# Calculated density, lattice parameter a and band gap of crystals of space group P6_3mc that contain selenium

The table lists the density, lattice parameter a and band gap of 7 crystals of space group P6_3mc that contain selenium, calculated with optB88-vdW in CP2K.

| crystal | density (g/cm³) | a (Å) | band gap (eV) |
|---|---|---|---|
| WTeSe | 8.943 | 3.4827 | 0.9 |
| WSe2 | 8.811 | 3.3354 | 1.1 |
| TaSeS | 7.586 | 3.4047 | 0.0 |
| MoTeSe | 6.882 | 3.4973 | 0.8 |
| ZrTeSe | 5.652 | 3.8407 | 0.0 |
| GaInSe2 | 5.028 | 3.9588 | 0.2 |
| Al2SeS | 2.888 | 3.6880 | 1.3 |

- The lattice parameter a is largest for GaInSe2 and smallest for WSe2, with values of 3.9588 Å and 3.3354 Å.
- The lattice parameter a mostly runs against the density. A crystal whose density is higher usually has a smaller lattice parameter a.
- WTeSe goes against this tendency. Its density is higher than that of WSe2 (8.943 g/cm³ against 8.811 g/cm³), yet its lattice parameter a is larger (3.4827 Å against 3.3354 Å).